We consider here 8 crystals that contain bromine, whose minimum direct gaps were computed with LDA in CP2K 2026.2 and are listed in the table that follows. The crystal structures had previously been relaxed with PBEsol. The column giving the mean atomic mass is derived from the formula, not from the calculations.

```
crystal              minimum direct gap (eV)  mean atomic mass (u)
Cu2BrCl (Pmc2_1)                        0.41                  60.6
Ag5Br2Cl3 (Immm)                        0.54                  80.6
CsGeBr3 (R3m)                           0.57                  89.1
Cs2Sn2Br3Cl3 (P4mm)                     0.74                  84.9
CsBrF (I4/mmm)                          2.48                  77.3
KBrF6 (R-3)                             3.90                  29.1
K2BrClO6 (R3m)                          4.20                  29.0
CaH12Br2O6 (P321)                       4.35                  14.7
```

The minimum direct gap ranges from 0.41 eV for Cu2BrCl to 4.35 eV for CaH12Br2O6. In most cases, the crystal with the larger minimum direct gap of a given pair is the one with the lower mean atomic mass. Compare Cs2Sn2Br3Cl3 with Cu2BrCl: the minimum direct gap is larger for Cs2Sn2Br3Cl3 (0.74 eV, against 0.41 eV), whereas the mean atomic mass is higher (84.9 u, against 60.6 u).